**Outward shift of the neighbours, defect formation energy and maximum shift of a host atom for a set of selenium vacancies in crystals that contain sulfur**

The outward shift of the neighbours, defect formation energy and maximum shift of a host atom of 11 selenium vacancies in crystals that contain sulfur are given in the table below. None of these values is measured: each was calculated with PBE+D3(BJ) in VASP 6.6.1.

| crystal | crystal structure | defect | mean outward shift of neighbours (Å) | defect formation energy (eV) | max. shift of a host atom (Å) |
|---|---|---|---|---|---|
| Sn2Se3S | P3m1 | Se vacancy (site 3 of 3), cell of 23 atoms | 0.02 | 1.3 | 0.6 |
| Sb4Se3SI4 | Pm | Se vacancy (site 2 of 3), cell of 23 atoms | −0.20 | 1.5 | 0.5 |
| Sb2TeSeS | R3m | Se vacancy, cell of 34 atoms | −0.17 | 1.8 | 0.3 |
| TiSeS | P3m1 | Se vacancy, cell of 26 atoms | 0.27 | 2.1 | 0.3 |
| In4Se3S | P3m1 | Se vacancy (site 3 of 3), cell of 31 atoms | −0.26 | 2.2 | 0.3 |
| WMo3Se4S4 | P3m1 | Se vacancy (site 1 of 4), cell of 35 atoms | −0.03 | 2.8 | 0.0 |
| Nb3MoSe4S4 | Pm | Se vacancy (site 1 of 4), cell of 23 atoms | 0.06 | 2.8 | 0.3 |
| MoSeS | P-6m2 | Se vacancy, cell of 23 atoms | −0.05 | 2.8 | 0.1 |
| WMoSe2S2 | P3m1 | Se vacancy (site 4 of 4), cell of 35 atoms | −0.03 | 2.8 | 0.0 |
| W3MoSe7S | P3m1 | Se vacancy (site 2 of 7), cell of 35 atoms | −0.08 | 3.1 | 0.1 |
| TaWSe2S2 | P3m1 | Se vacancy (next to 3 W), cell of 23 atoms | −0.06 | 3.4 | 0.1 |

There is a general tendency for the defect formation energy to be lower where the maximum shift of a host atom is larger. One exception concerns the Se vacancy in W3MoSe7S and the Se vacancy in WMo3Se4S4. The maximum shift of a host atom is larger for the Se vacancy in W3MoSe7S (0.1 Å) than for the Se vacancy in WMo3Se4S4 (0.0 Å), while the defect formation energy of the Se vacancy in W3MoSe7S, at 3.1 eV, is higher than that of the Se vacancy in WMo3Se4S4, at 2.8 eV. Likewise, the Se vacancy in TaWSe2S2 has a larger maximum shift of a host atom than the Se vacancy in WMoSe2S2 (0.1 Å and 0.0 Å respectively), but the defect formation energy of the Se vacancy in TaWSe2S2 is higher, with 3.4 eV against 2.8 eV.